**Crystals that contain nitrogen: Young's modulus, volume per atom and elastic constant C11**

16 crystals that contain nitrogen were calculated with SevenNet-l3i5 in SevenNet 0.13.0. The table gives their Young's modulus, volume per atom and elastic constant C11. The mean atomic mass is not a calculated result. It follows from the formula.

```
crystal      structure  Young's modulus (GPa)  volume per atom (Å³)  C11 (GPa)  mean atomic mass (u)
NbCrN2            R-3m                  133.3                 9.685        319                    43
Ti2Ta4C3N3       P-62m                  358.4                10.974        472                    75
Ti6NO            P-31c                  170.5                13.909        231                    40
Ti2NbMoN4         P3m1                  303.4                10.512        461                    43
Zr3NbN4          Pm-3m                  296.7                11.955        483                    53
Sc3AlN4          Pm-3m                  331.6                10.932        354                    27
Ti2Nb3WN6         P3m1                   94.6                10.485        310                    54
TiCr4CN4          P3m1                  378.6                 8.598        524                    32
Cr2CN           P4/mmm                  167.4                 8.752        367                    33
WN            wurtzite                  203.6                11.948        379                    99
Zr4Ta3VC4N4       P3m1                  257.6                12.033        398                    66
Zr2HfCN2          I4mm                  340.6                12.379        418                    67
Y3AlN4           Pm-3m                  253.7                13.793        286                    44
Ti4AlN5           R-3m                  366.4                 9.475        472                    29
Cr6PdRuN2       P4/mmm                  185.2                11.424        431                    55
HfTi2CN2          P3m1                  361.3                10.610        437                    52
```

The elastic constant C11 ranges from 231 GPa for Ti6NO to 524 GPa for TiCr4CN4. Where the elastic constant C11 is higher, the Young's modulus is usually higher too. Cr6PdRuN2 and Sc3AlN4 go against this: Cr6PdRuN2 has the higher elastic constant C11 (431 GPa against 354 GPa), yet its Young's modulus is lower, 185.2 GPa against 331.6 GPa. Likewise, Zr3NbN4 has a higher elastic constant C11 than HfTi2CN2, with 483 GPa against 437 GPa, but a lower Young's modulus, with 296.7 GPa against 361.3 GPa. Some of these crystals exist only on paper, and calculations of this kind do not show which of them can be made.